## Computed values for crystals that contain strontium: elastic constant C12, formation energy and elastic constant C11

Below are the elastic constant C12, formation energy and elastic constant C11 of 9 crystals that contain strontium. None of these numbers comes from experiment. They were all calculated in SevenNet 0.13.0 at the SevenNet-l3i5 level.

```
crystal     structure  C12 (GPa)  formation energy (eV/atom)  C11 (GPa)
Na4SrCS         P-6m2      60.87                        0.04         16
BaSrAs         I4/mmm       6.32                       −0.83         37
SrAg4Bi2         R-3m      44.62                       −0.20         50
Sr2Cd5Ni5       P-6m2      42.96                       −0.09         78
Sr2Sc2As2C      P-6m2      60.80                       −0.55         86
BaSrIrO4         I4mm      65.04                       −1.89        210
BaSrTaInO6      F-43m      89.12                       −2.66        254
Sr2YNbO6       P4/mmm      69.21                       −2.88        283
SrHfAl2O6      P4/mmm     146.53                       −2.91        312
```

The elastic constant C11 and the formation energy tend to move in opposite directions in this table. A crystal with a higher elastic constant C11 will most often have a lower formation energy. A few may break the pattern. Not every pair follows the trend. For Sr2Cd5Ni5 the elastic constant C11 is 78 GPa and the formation energy is −0.09 eV/atom. For BaSrAs they are 37 GPa and −0.83 eV/atom. So Sr2Cd5Ni5 has the higher elastic constant C11, but its formation energy is higher.

The mean formation energy is −2.58 eV/atom for the 4 crystals that contain oxygen. It is −0.33 eV/atom for the others in the table. Which crystal has the highest formation energy? It is Na4SrCS, at 0.04 eV/atom. The lowest belongs to SrHfAl2O6, at −2.91 eV/atom.